For 11 films that contain selenium, the band gap, ionisation energy and electron affinity were calculated with PBEsol using GPAW, and the table gives the results.

```
crystal            crystal structure                    film  band gap (eV)  ionisation energy (eV)  electron affinity (eV)
HfTiSe4(110)                I4_1/amd                   9.3 Å           0.76                   5.956                   5.192
Sn3TeSe3S2(110)                    –  8 Å, Te at the surface           0.39                   5.386                   4.998
Si5Se2O8(10-10)                    –  7 Å, Se at the surface           1.41                   6.112                   4.698
Hf3Se2O4(101)                      –  9 Å, Se at the surface           1.31                   5.829                   4.524
InAuSe2(11-20)                   R3m                   8.6 Å           1.02                   5.454                   4.433
SnPb2Te2Se(10-10)              P-3m1                  11.5 Å           0.30                   4.413                   4.117
Si2SeO3(0001)                      –  7 Å, Se at the surface           2.35                   6.459                   4.113
Te8Se(100)                        C2                   3.7 Å           1.01                   5.011                   3.999
ZnSe(110)                          –  8 Å, Se at the surface           1.90                   5.702                   3.801
ZrSe2(100)                    Pca2_1                   6.7 Å           0.75                   4.146                   3.400
BaTiSe3(11-20)                  P3m1                   9.0 Å           0.80                   3.963                   3.163
```

Si2SeO3(0001) has the largest band gap, 2.35 eV, while SnPb2Te2Se(10-10) has the smallest, 0.30 eV. Crystals with a higher ionisation energy mostly have a larger band gap as well.

The tendency fails for HfTiSe4(110) and InAuSe2(11-20). Although HfTiSe4(110) has the higher ionisation energy, 5.956 eV against 5.454 eV, its band gap of 0.76 eV is smaller than the 1.02 eV of InAuSe2(11-20). Averaged over the 3 crystals that contain oxygen, the band gap is 1.69 eV, against 0.87 eV for the rest.